# Calculated Debye temperature and band gap for crystals that contain sulfur

Here we look at 8 crystals that contain sulfur. For each one, the table gives the Debye temperature and band gap as calculated with PBE using VASP 6.6.1.

```
crystal  structure  elastic Debye temperature (K)  band gap (eV)
KSbS2         R-3m                         289.41            1.0
Cu3AgSO        R3m                         159.04            1.1
Mg2TeS         R3m                         247.42            1.4
Cu2S          Cmcm                         252.57            0.0
Zn3Te2S      I-4m2                         245.63            1.0
ScCuSO        Pmm2                         444.50            0.2
OsS2          Pa-3                         514.61            0.0
Lu2CdS4     spinel                         239.13            1.2
```

On average, the band gap is 0.4 eV for the 3 crystals that contain copper and 0.9 eV for the remaining ones. Next, compare band gap and Debye temperature. In this table, a larger band gap usually goes along with a lower Debye temperature. Looking closely, Mg2TeS and Cu3AgSO do not fit the pattern. The band gap is 1.4 eV for Mg2TeS and 1.1 eV for Cu3AgSO, while the Debye temperature is 247.42 K for Mg2TeS and 159.04 K for Cu3AgSO, so the Debye temperature of Mg2TeS is higher.